Calculated ionisation energy and minimum direct gap of films with (11-20) faces

The table below lists the ionisation energy and minimum direct gap of 9 films with (11-20) faces, all calculated with r2SCAN in VASP 6.6.1. Structural relaxation was carried out separately, with PBE, ahead of these calculations.

```
crystal,crystal structure,film,ionisation energy (eV),minimum direct gap (eV)
GeTe(11-20),R3m,16.9 Å,4.89,0.830
MgPbTeSe(11-20),R3m,6.4 Å,4.82,1.029
La2Se2S(11-20),P-6m2,7.0 Å,3.64,1.092
AlInP2(11-20),R3m,10.1 Å,5.69,1.740
MgSiN2(11-20),P3m1,4.7 Å,5.32,1.914
SrSb2O6(11-20),P-31m,8.0 Å,7.42,2.321
Ga2AsN(11-20),P3m1,3.6 Å,5.53,2.372
BN(11-20),wurtzite,11.5 Å,6.95,4.891
BaSnF6(11-20),R-3,7.6 Å,9.87,6.064
```

Crystals with a larger minimum direct gap mostly show a higher ionisation energy too, although not every pair need follow this. La2Se2S(11-20) and GeTe(11-20) run against this pattern. La2Se2S(11-20) has the larger minimum direct gap (1.092 eV vs. 0.830 eV), and still its ionisation energy, 3.64 eV, is lower than the 4.89 eV found for GeTe(11-20). The minimum direct gap ranges from 0.830 eV for GeTe(11-20) to 6.064 eV for BaSnF6(11-20).